**Table of work function, surface energy and mean nearest-neighbour distance for films that contain ruthenium**

Below, 11 films that contain ruthenium are listed together with their work function, surface energy and mean nearest-neighbour distance. All values were obtained from calculations with PBEsol in VASP.

```
crystal           crystal structure    film  work function (eV)  surface energy (J/m²)  mean nearest-neighbour distance (Å)
ZrRuSi2(010)                 Pmc2_1  14.1 Å                3.04                   2.70                                2.493
Al4RuMo(010)                   Cmmm  12.7 Å                3.86                   1.16                                2.577
In3Ru(001)                 P4_2/mnm   7.2 Å                4.23                   1.47                                2.661
TiRu2Sn(110)                Heusler   4.4 Å                4.49                   2.10                                2.482
Al2Ru(110)                   I4/mmm  13.3 Å                4.50                   1.96                                2.547
TiTaRu2(110)                 P4/mmm   6.5 Å                4.68                   2.61                                2.627
RuSi(001)                     P2_13  11.7 Å                4.72                   2.41                                2.394
AlRu(110)                 CsCl type  10.5 Å                4.81                   2.56                                2.564
Ni2RuSi6(10-10)               P-3m1  10.0 Å                4.89                   1.59                                2.315
Al6NiPt2Ru3(010)               Cmmm  19.2 Å                4.92                   1.97                                2.538
RuWO4(100)                     Cmmm  10.1 Å                5.61                   1.73                                1.922
```

The highest surface energy in the table is found for ZrRuSi2(010) (2.70 J/m²), the lowest for Al4RuMo(010) (1.16 J/m²). No clear relation between the surface energy and the mean nearest-neighbour distance is apparent in this table.